## The density of states near the Fermi level, substitution energy, change in volume per atom and distance to the site's neighbours of titanium-doped crystals compared

Consider the 12 titanium-doped crystals in the table below, whose density of states near the Fermi level, substitution energy, change in volume per atom and distance to the site's neighbours have been obtained from PBE calculations run in the unnamed code.

| crystal | crystal structure | defect | DOS within 0.4 eV of the Fermi level (states/eV per atom) | substitution energy (eV) | change in volume (%) | mean distance to neighbours (Å) |
|---|---|---|---|---|---|---|
| TaNb3C3 | R3m | Ti-doped, +1.5% biaxial strain in the (0001) plane, cell of 28 atoms | 0.45 | -0.111 | -0.30 | 2.15 |
| HfNbW2C3 | R3m | Ti-doped, cell of 28 atoms | 0.30 | -0.145 | -0.33 | 2.16 |
| Ta3Nb2C5 | R-3m | Ti-doped, cell of 40 atoms | 0.33 | -0.838 | -0.44 | 2.22 |
| Zr4WC5 | R-3m | Ti-doped, cell of 40 atoms | 0.24 | 0.292 | -0.81 | 2.26 |
| ZrHfCN | R3m | Ti-doped, cell of 28 atoms | 0.25 | 0.431 | -1.15 | 2.26 |
| NbCr2 | cubic Laves | Ti-doped, cell of 24 atoms | 0.93 | -0.059 | 1.37 | 2.53 |
| WGe2 | Immm | Ti-doped, +0.8% biaxial strain in the (100) plane, cell of 27 atoms | 0.33 | -1.407 | 0.12 | 2.75 |
| Zr4Co7Ge6 | Im-3m | Ti-doped, cell of 34 atoms | 0.56 | 0.520 | -1.01 | 2.76 |
| LuMnCoSi2 | I-4m2 | Ti-doped, cell of 25 atoms | 0.78 | 1.179 | -1.97 | 3.02 |
| HfOs2 | P6_3/mmc | Ti-doped, cell of 36 atoms | 0.91 | 0.539 | -0.45 | 3.07 |
| Zr2Ni | I4/mcm | Ti-doped, cell of 24 atoms | 1.20 | 0.241 | -1.14 | 3.12 |
| ScNb3Re2 | Imm2 | Ti-doped, cell of 36 atoms | 0.60 | 0.337 | -0.51 | 3.16 |

Of all the crystals in the table, Ti-doped NbCr2 has the largest change in volume per atom, 1.37 %, and Ti-doped LuMnCoSi2 the smallest, -1.97 %. The change in volume per atom and the substitution energy tend to move in opposite directions: where the change in volume per atom is larger, the substitution energy is usually lower. A case that runs against it is Ti-doped HfOs2, whose change in volume per atom of -0.45 % exceeds the -1.14 % of Ti-doped Zr2Ni, while its substitution energy of 0.539 eV is higher than the value for Ti-doped Zr2Ni, 0.241 eV. The 5 crystals that contain niobium have a mean change in volume per atom of -0.04 %, while the others average -0.92 %.